## Films that contain tantalum and their calculated mean nearest-neighbour distance, ionisation energy and surface energy

For 10 films that contain tantalum, the following table gives the mean nearest-neighbour distance, ionisation energy and surface energy as calculated with PBEsol in GPAW 26.7.0.

\begin{tabular}{lrrrrr}
\hline
crystal & crystal structure & film & mean nearest-neighbour distance (Å) & ionisation energy (eV) & surface energy (J/m²) \\
\hline
TaNO(010) & P2\_1/c & 10.1 Å & 1.983 & 3.2 & 3.33 \\
TaVO5(010) & P2\_1/m & 9.3 Å & 1.788 & 6.4 & 0.73 \\
TaWN2(11-20) & P3m1 & 6.1 Å & 1.966 & 4.0 & 1.48 \\
TaGe2Sb(11-20) & R3m & 3.7 Å & 2.509 & 4.9 & 0.91 \\
YTaO4(010) & P2/c & 5.4 Å & 1.941 & 7.7 & 0.69 \\
Ta2O5(010) & Cmmm & 19.5 Å & 1.933 & 5.6 & 0.75 \\
TaBiTe4(100) & Pmn2\_1 & 7.7 Å & 2.707 & 4.8 & 0.29 \\
TaAgO3(11-20) & R-3c & 5.5 Å & 1.950 & 5.6 & 0.76 \\
TaAlO4(001) & P2/c & 7.3 Å & 1.868 & 6.7 & 1.71 \\
MgTa2O6(001) & P4\_2/mnm & 4.6 Å & 1.870 & 7.4 & 2.82 \\
\hline
\end{tabular}

The ionisation energy ranges from 3.2 eV for TaNO(010) to 7.7 eV for YTaO4(010). In most cases, a crystal with a higher ionisation energy has a smaller mean nearest-neighbour distance. Compared with TaVO5(010), YTaO4(010) has a higher ionisation energy, 7.7 eV against 6.4 eV, but a mean nearest-neighbour distance that is larger, 1.941 Å against 1.788 Å. For the crystals that contain oxygen, 7 in number, the mean ionisation energy is 6.1 eV, while the remaining crystals average 4.6 eV.